Crystals of the CdI2 type: volume per atom, density and lattice parameter c

Calculated volume per atom, density and lattice parameter c for 9 crystals of the CdI2 type. Method: EAM. Code: LAMMPS 22 Jul 2025.

| crystal | volume per atom (Å³) | density (g/cm³) | c (Å) |
|---|---|---|---|
| TaW2 | 16.5 | 18.43 | 2.77 |
| Ta2W | 17.2 | 17.56 | 2.81 |
| Ni2Pt | 12.0 | 14.37 | 6.20 |
| CuPt2 | 13.7 | 18.35 | 6.53 |
| AuPt2 | 15.8 | 20.58 | 7.04 |
| AgAu2 | 16.9 | 16.46 | 7.09 |
| Ag2Pt | 15.8 | 14.35 | 7.12 |
| MgAl2 | 18.5 | 2.34 | 7.51 |
| Mg2Pb | 25.3 | 5.59 | 7.94 |

Largest value of lattice parameter c is for Mg2Pb (7.94 Å). Smallest is for TaW2 (2.77 Å). Crystals with a larger lattice parameter c mostly have a lower density. Not without exceptions. One case that does not fit: AuPt2 against Ta2W. The lattice parameter c of AuPt2 is larger (7.04 Å against 2.81 Å). Its density is higher (20.58 g/cm³ against 17.56 g/cm³).